Crystals that contain lithium: formation energy and maximum atomic spin moment

For 10 crystals that contain lithium I computed the formation energy and maximum atomic spin moment using PBEsol as implemented in VASP. The values are collected below.

| crystal | structure | formation energy (eV/atom) | max. spin moment of an atom (μB) |
|---|---|---|---|
| Li2Cr3SO8 | R-3m | -1.779 | 2.7 |
| Li4ZnFeO4 | P-3m1 | -1.591 | 3.5 |
| LiCrSeS | Cm | -0.916 | 2.7 |
| LiVGaS4 | Imma | -0.841 | 1.0 |
| LiFeSO | P4/nmm | -0.708 | 3.5 |
| LiFe6Si4 | R-3m | -0.428 | 1.5 |
| Li6CoSb2 | P-62m | -0.140 | 1.3 |
| LiMnBe3Au3 | R3 | -0.108 | 3.6 |
| BaLi9Co2 | P6/mmm | 0.285 | 1.4 |
| LiTlFe2 | P6_3/mmc | 0.434 | 2.4 |

In this set the formation energy is lowest for Li2Cr3SO8 (-1.779 eV/atom) and highest for LiTlFe2 (0.434 eV/atom). Knowing the formation energy of a crystal in this table tells me little about its maximum atomic spin moment. The 3 crystals that contain oxygen have a mean formation energy of -1.359 eV/atom, the others one of -0.245 eV/atom.